Crystals of the NiAs type compared by density of states near the Fermi level and Fermi velocity

For 6 crystals of the NiAs type, we calculated the density of states near the Fermi level and Fermi velocity with MS2, using VASP. The results are collected in the table that follows. Before these calculations, each structure was relaxed with another method, PBE. The mean atomic mass was not computed in the calculations but derived from the formula.

```
crystal,DOS within 0.2 eV of the Fermi level (states/eV per atom),mean Fermi velocity (×10⁵ m/s),mean atomic mass (u)
TiS,0.6,2.72,39.96
VP,0.6,2.48,40.96
VS,0.8,3.42,41.50
VSe,0.3,4.25,64.96
PtGe,0.5,7.88,133.86
AuSn,0.3,11.34,157.84
```

The Fermi velocity and the density of states near the Fermi level are broadly linked in an inverse way, in that crystals with a higher Fermi velocity mostly show a lower density of states near the Fermi level. One exception is VS. Its Fermi velocity of 3.42 ×10⁵ m/s is higher than the 2.48 ×10⁵ m/s of VP, but its density of states near the Fermi level, at 0.8 states/eV per atom, is higher than that of VP, at 0.6 states/eV per atom.